# Films with (11-20) faces and their band gap and electron affinity

Calculations with LDA in SIESTA gave the band gap and electron affinity of 11 films with (11-20) faces. The table shows the results. The geometries come from an earlier relaxation with PBEsol.

```
crystal,crystal structure,film,band gap (eV),electron affinity (eV)
ZrZnO3(11-20),R3c,5.3 Å,3.04,3.643
Zn2SeS(11-20),R3m,5.8 Å,2.32,3.611
HfSiC2(11-20),R3m,9.8 Å,0.75,3.026
LiNbO3(11-20),R3c,10.3 Å,3.00,4.160
Al2SbAs(11-20),R3m,4.2 Å,1.69,3.726
AlBAsN(11-20),R3m,6.5 Å,1.14,3.985
Zn3BeSeS3(11-20),R3m,9.4 Å,2.52,3.490
Si2GeSn(11-20),R3m,"8.1 Å, H-capped",1.10,3.533
In2AsP(11-20),R3m,4.2 Å,1.65,3.672
Zn4CdTe5(11-20),R3m,4.3 Å,2.53,2.996
AlGaInAs3(11-20),P3m1,6.2 Å,0.32,4.910
```

The smallest electron affinity belongs to Zn4CdTe5(11-20) (2.996 eV). The largest belongs to AlGaInAs3(11-20) (4.910 eV). We find no clear link between the electron affinity and the band gap here. HfSiC2(11-20) and Zn4CdTe5(11-20) match closely in electron affinity (3.026 eV, 2.996 eV). Yet the band gap of HfSiC2(11-20) is 0.75 eV, while that of Zn4CdTe5(11-20) is 2.53 eV. The mean electron affinity is 4.207 eV for the 3 crystals that contain aluminium. It is 3.516 eV for the remaining ones.